What follows are calculated effective hole mass, formation energy, effective electron mass and volume per atom for 8 crystals of three elements. I did the calculations in SIESTA 5.4.2 at the PBE level.

```json
[
  {"crystal": "Li3AsO4 (I4/mmm)", "hole mass (mₑ)": 1.528, "formation energy (eV/atom)": -1.6064, "electron mass (mₑ)": 1.079, "volume per atom (Å³)": 8.86},
  {"crystal": "Nb3Al3N8 (P-6)", "hole mass (mₑ)": 1.398, "formation energy (eV/atom)": -1.1488, "electron mass (mₑ)": 0.894, "volume per atom (Å³)": 14.28},
  {"crystal": "BaCu2S2 (I4/mmm)", "hole mass (mₑ)": 0.514, "formation energy (eV/atom)": -0.9960, "electron mass (mₑ)": 0.257, "volume per atom (Å³)": 19.63},
  {"crystal": "Al4AsP3 (Amm2)", "hole mass (mₑ)": 0.316, "formation energy (eV/atom)": -0.6044, "electron mass (mₑ)": 0.314, "volume per atom (Å³)": 21.70},
  {"crystal": "SrMgS2 (R-3m)", "hole mass (mₑ)": 0.469, "formation energy (eV/atom)": -1.8587, "electron mass (mₑ)": 0.421, "volume per atom (Å³)": 22.76},
  {"crystal": "Al4As3P (I-42m)", "hole mass (mₑ)": 0.254, "formation energy (eV/atom)": -0.5348, "electron mass (mₑ)": 0.311, "volume per atom (Å³)": 23.11},
  {"crystal": "MgCd4S5 (R3m)", "hole mass (mₑ)": 0.425, "formation energy (eV/atom)": -0.8853, "electron mass (mₑ)": 0.156, "volume per atom (Å³)": 25.31},
  {"crystal": "Mg5Te4Se (I-4)", "hole mass (mₑ)": 0.457, "formation energy (eV/atom)": -0.9494, "electron mass (mₑ)": 0.172, "volume per atom (Å³)": 33.50}
]
```

There is a loose tendency for crystals with a higher formation energy to have a smaller effective hole mass. Compare Nb3Al3N8 with SrMgS2. The formation energy of Nb3Al3N8 is −1.1488 eV/atom, that of SrMgS2 −1.8587 eV/atom, but the effective hole mass of Nb3Al3N8, 1.398 mₑ, is larger than that of SrMgS2, 0.469 mₑ.